This table covers 8 crystals of space group Cm. For each of them it gives the volume per atom and density. The values come from PW91 calculations run in SIESTA.

<table>
<tr><th>crystal</th><th>volume per atom (Å³)</th><th>density (g/cm³)</th></tr>
<tr><td>Ga4As3P</td><td>23.30</td><td>4.76</td></tr>
<tr><td>HfTi3O8</td><td>12.83</td><td>4.85</td></tr>
<tr><td>In4As3P</td><td>29.02</td><td>5.11</td></tr>
<tr><td>Si5Ge5Sn2</td><td>24.58</td><td>4.17</td></tr>
<tr><td>SiGe</td><td>22.34</td><td>3.74</td></tr>
<tr><td>BaSrHfTiO6</td><td>13.57</td><td>6.70</td></tr>
<tr><td>Mg3CdO4</td><td>13.49</td><td>3.84</td></tr>
<tr><td>Al4As3P</td><td>23.06</td><td>3.27</td></tr>
</table>

In4As3P has the largest volume per atom of the table, 29.02 Å³. HfTi3O8 has the smallest, 12.83 Å³. A crystal's density gives no clear hint of its volume per atom in this set. The density follows from two quantities. These are the mean atomic mass and the volume per atom. The first is divided by the second. A factor of 1.6605 converts u/Å³ to g/cm³. The density is almost equal for Ga4As3P and HfTi3O8, at 4.76 g/cm³ and 4.85 g/cm³. The volume per atom is not. It is 23.30 Å³ for Ga4As3P and 12.83 Å³ for HfTi3O8. The mean volume per atom is 13.30 Å³ for the 3 crystals that contain oxygen. For the rest it is 24.46 Å³. Down the group, the volume per atom rises steadily: Al4As3P 23.06 Å³, Ga4As3P 23.30 Å³, In4As3P 29.02 Å³.